Densities of states near the Fermi level calculated for crystals that contain magnesium

We calculated the densities of states near the Fermi level of 7 crystals that contain magnesium with SCAN, using VASP 6.6.1, and collect the results in the table below. The crystal structures used in these calculations had been relaxed beforehand with PBE. The column for the mean atomic mass contains values derived from the chemical formulae, not from the calculations.

| crystal | mean atomic mass (u) | DOS within 0.2 eV of the Fermi level (states/eV per atom) |
|---|---|---|
| MgIrP2 (R3m) | 69.62 | 0.461 |
| MgPtO2 (R-3m) | 62.85 | 0.803 |
| MgCu2SnS4 (P-3m1) | 49.79 | 0.622 |
| Y4MgScOs2 (R-3m) | 100.67 | 0.680 |
| Mg2PbP2 (P-4m2) | 63.55 | 0.340 |
| BaMgAs (I4/mmm) | 78.85 | 0.537 |
| MgRhP2 (R3m) | 47.29 | 0.501 |

Within this set, the mean atomic mass and the density of states near the Fermi level show no clear relation to each other. The density of states near the Fermi level ranges from 0.340 states/eV per atom for Mg2PbP2 to 0.803 states/eV per atom for MgPtO2.